The table below lists the minimum direct gaps of 10 crystals of space group Amm2, calculated with r2SCAN in VASP. All calculations start from structures previously relaxed with PBEsol. The mean atomic mass column needs no calculation, since it is fixed by the formula of each crystal.

```
crystal     minimum direct gap (eV)  mean atomic mass (u)
Ba2TaBiO6                     0.920                    76
HfPbO3                        3.317                    87
Ga2B2PN3                      0.876                    29
HfGe3O8                       2.526                    44
Zr2InTlO6                     2.101                    60
NbSn2SbO6                     1.490                    55
SrHf2PbO6                     4.020                    75
Al2In2SbP3                    0.418                    62
NaLaHf2O6                     4.532                    61
Na2LiS3                       1.961                    25
```

We see no consistent pattern linking mean atomic mass to minimum direct gap among these crystals. At the two ends of the minimum direct gap range stand NaLaHf2O6, at the top with 4.532 eV, and Al2In2SbP3, at the bottom with 0.418 eV.